The volume per atom and Young's modulus shown here were obtained from LDA calculations in SIESTA 5.4.2 for 10 crystals that contain gallium.

| crystal | structure | volume per atom (Å³) | Young's modulus (GPa) |
|---|---|---|---|
| GaCuO2 | P6_3/mmc | 10.6 | 148.6 |
| LiGa2Ni | Heusler | 12.0 | 140.2 |
| MgGaNi2 | Heusler | 12.1 | 140.3 |
| LiGa2Rh | Heusler | 13.2 | 110.6 |
| LiGa2Ir | Heusler | 13.4 | 107.2 |
| Ga2Pd | antifluorite | 16.7 | 53.4 |
| GaS | P6_3/mmc | 20.7 | 59.1 |
| GaAs | wurtzite | 22.4 | 110.7 |
| NaGa2AgSe4 | I-4 | 24.7 | 29.9 |
| GaAlSb2 | P-4m2 | 28.5 | 80.4 |

GaCuO2 had the highest Young's modulus of all the crystals, 148.6 GPa, whereas the Young's modulus of NaGa2AgSe4 was the lowest, 29.9 GPa. Crystals with a larger volume per atom tended to have a lower Young's modulus. GaAs and LiGa2Ir went against this. With 22.4 Å³, GaAs had a larger volume per atom than LiGa2Ir, which had 13.4 Å³. Even so, the Young's modulus of GaAs, 110.7 GPa, was higher than that of LiGa2Ir, 107.2 GPa. A second departure from the tendency appeared for GaAlSb2 against Ga2Pd. The larger volume per atom belonged to GaAlSb2 (28.5 Å³, compared with 16.7 Å³ for Ga2Pd), but the Young's modulus we calculated for GaAlSb2 (80.4 GPa) is higher than that for Ga2Pd (53.4 GPa).

The volumes from LDA were likely slightly too small, which would make the densities slightly too high.